## Calculated maximum atomic spin moments of crystals with the rock-salt structure

This table gives calculated maximum atomic spin moments for 7 crystals with the rock-salt structure. The calculations used PBE+U and were run in ABINIT. The structures come from an earlier relaxation with PBE. No calculation was needed for the mean atomic mass. It is fixed by each formula.

\begin{tabular}{lrr}
\hline
crystal & mean atomic mass (u) & max. spin moment of an atom (μB) \\
\hline
EuTe & 139.8 & 6.88 \\
EuSe & 115.5 & 6.86 \\
EuS & 92.0 & 6.84 \\
EuO & 84.0 & 6.85 \\
MnSe & 67.0 & 4.44 \\
MnS & 43.5 & 4.43 \\
MnO & 35.5 & 4.49 \\
\hline
\end{tabular}

The maximum atomic spin moment is largest for EuTe (6.88 μB) and smallest for MnS (4.43 μB). There is a clear tendency here. Where the maximum atomic spin moment is larger, the mean atomic mass is usually higher too. EuO and EuS are an exception. EuO has a larger maximum atomic spin moment than EuS (6.85 μB and 6.84 μB), but a lower mean atomic mass (84.0 u and 92.0 u). Crystals that contain europium (4 of them) average 6.86 μB in maximum atomic spin moment, against 4.45 μB for the remainder.